### The formation energy and volume per atom of crystals of space group C2/m

Calculations with PBEsol in VASP give the formation energy and volume per atom of the 7 crystals of space group C2/m listed in the table below. One column stands apart: the mean atomic mass is fixed by the formula and is not a result of the calculations.

```
crystal	formation energy (eV/atom)	mean atomic mass (u)	volume per atom (Å³)
Ti2VCN2	-1.420	31	9.2
Zr2N2O	-2.239	45	12.0
ZrTiSn2S8	-0.872	53	22.1
GaIn3N4	0.097	59	11.8
Sb2PS2	-0.181	68	22.3
In4Pd	-0.142	113	22.5
MgHgTe10	-0.031	125	31.7
```

The largest volume per atom in the table belongs to MgHgTe10 (31.7 Å³), the smallest to Ti2VCN2 (9.2 Å³). A larger volume per atom mostly goes together with a higher mean atomic mass in this table, although some crystals depart from this. Exceptions exist, and Zr2N2O and GaIn3N4 provide one. Although Zr2N2O has the larger volume per atom of the two, 12.0 Å³ against 11.8 Å³, its mean atomic mass of 45 u is lower than that of GaIn3N4, 59 u. Averaged over the 3 crystals that contain nitrogen, the volume per atom comes to 11.0 Å³, compared with 24.6 Å³ for the rest. The volume per atom of ZrTiSn2S8 (22.1 Å³) is close to that of In4Pd (22.5 Å³). Their mean atomic mass, however, differs clearly, 53 u against 113 u.